### Computed density, formation energy and volume per atom across crystals that contain selenium

Calculations with rev-vdW-DF2 in VASP 6.6.1 gave the density, formation energy and volume per atom of 13 crystals that contain selenium, which are listed here. No calculation is involved in the mean atomic mass, which is determined by the formula.

| crystal | density (g/cm³) | formation energy (eV/atom) | volume per atom (Å³) | mean atomic mass (u) |
|---|---|---|---|---|
| MoTeSe (P-6m2) | 7.346 | -0.4415 | 22.8 | 100.8 |
| WTeSe (R3m) | 9.385 | -0.2719 | 23.0 | 130.1 |
| PtTeSe (P3m1) | 9.826 | -0.3699 | 22.6 | 133.9 |
| ZrTiPtSe6 (R3) | 6.488 | -0.8997 | 23.0 | 89.8 |
| Nb2W2Te5Se3 (P3m1) | 8.152 | -0.3993 | 24.2 | 119.0 |
| GaSe (NiAs type) | 5.828 | -0.3748 | 21.2 | 74.3 |
| NbWSe4 (P-3m1) | 7.703 | -0.6986 | 21.3 | 98.8 |
| Pt2TeSeS2 (C2/m) | 8.602 | -0.3807 | 21.3 | 110.1 |
| Sn2SeS (Cm) | 5.554 | -0.5315 | 26.0 | 87.1 |
| HfTeSe (P2_1/m) | 7.639 | -1.0730 | 27.9 | 128.4 |
| VMoTe3Se (P-3m1) | 7.038 | -0.3590 | 23.9 | 101.4 |
| HfTiSe2S2 (P3m1) | 5.681 | -1.4084 | 21.8 | 74.7 |
| Nb2Sn2Se3S5 (Cm) | 4.846 | -0.6884 | 23.4 | 68.4 |

- The density and the mean atomic mass generally rise together across the table.
- The tendency does not hold for GaSe and Sn2SeS. Although GaSe has the higher density, 5.828 g/cm³ compared with 5.554 g/cm³, its mean atomic mass of 74.3 u is lower than the 87.1 u of Sn2SeS.
- The lower density of Sn2SeS compared with GaSe, despite its heavier atoms, follows from the larger volume per atom: 26.0 Å³ for Sn2SeS and 21.2 Å³ for GaSe.
- Likewise, NbWSe4 has a higher density than VMoTe3Se (7.703 g/cm³ and 7.038 g/cm³, respectively), while the mean atomic mass of NbWSe4 (98.8 u) is lower than that of VMoTe3Se (101.4 u).
- For VMoTe3Se the mean atomic mass is the higher, yet the density is the lower. This is explained by the volume per atom: 23.9 Å³ for VMoTe3Se, compared with 21.3 Å³ for NbWSe4.
- Averaged over the 7 crystals that contain tellurium, the density is 8.284 g/cm³, against 6.017 g/cm³ for the rest.
- The density of NbWSe4 (7.703 g/cm³) is close to that of HfTeSe (7.639 g/cm³), whereas the mean atomic mass differs markedly, at 98.8 u and 128.4 u.